### Calculated density of states near the Fermi level and work function in films that contain zirconium

Calculated density of states near the Fermi level and work function are given here for 18 films that contain zirconium. The method is PBE, and the program is CP2K 2026.2.

| crystal | crystal structure | film | DOS within 0.2 eV of the Fermi level (states/eV per atom) | work function (eV) |
|---|---|---|---|---|
| ZrTa5C6(100) | C2/m | 9.6 Å | 0.32 | 4.2 |
| ZrHfC2(110) | P4/mmm | 9.4 Å | 0.17 | 4.2 |
| Zr3Hf(10-11) | – | 10 Å, Hf at the surface | 1.39 | 4.0 |
| Zr3Nb2C5(001) | – | 12 Å, Nb at the surface | 0.18 | 4.0 |
| ZrH(101) | P4_2/mmc | 10.9 Å | 0.75 | 4.0 |
| ZrHf3N4(100) | Imm2 | 7.9 Å | 0.56 | 3.9 |
| ZrHf2Ni3(010) | – | 15 Å, Zr at the surface | 0.70 | 3.6 |
| ZrNbN2(11-20) | P-6m2 | 4.6 Å | 0.78 | 3.6 |
| SrZrAl2Ge2(010) | Imm2 | 8.5 Å | 0.45 | 3.6 |
| ZrWSi2(010) | Pmc2_1 | 15.0 Å | 0.67 | 3.5 |
| ZrTi2(10-10) | P6/mmm | 12.1 Å | 1.50 | 3.4 |
| ZrHfCN(100) | Pmn2_1 | 9.7 Å | 0.45 | 3.4 |
| Zr3Hf2Fe(11-20) | – | 10 Å, Fe at the surface | 1.14 | 3.3 |
| Zr4Hf2C3N3(100) | C2/m | 4.9 Å | 0.45 | 3.3 |
| Zr3Ti2VC6(010) | C2/m | 9.6 Å | 0.34 | 3.2 |
| ZrTiNbN3(010) | Imm2 | 6.6 Å | 0.37 | 2.8 |
| ZrGe(100) | Pnma | 10.6 Å | 0.57 | 2.7 |
| ZrTi2N3(010) | Immm | 6.6 Å | 0.42 | 2.7 |

At 1.50 states/eV per atom, ZrTi2(10-10) has the highest density of states near the Fermi level in the table. At the other end stands ZrHfC2(110), with 0.17 states/eV per atom. In this table the work function and the density of states near the Fermi level show no clear relation.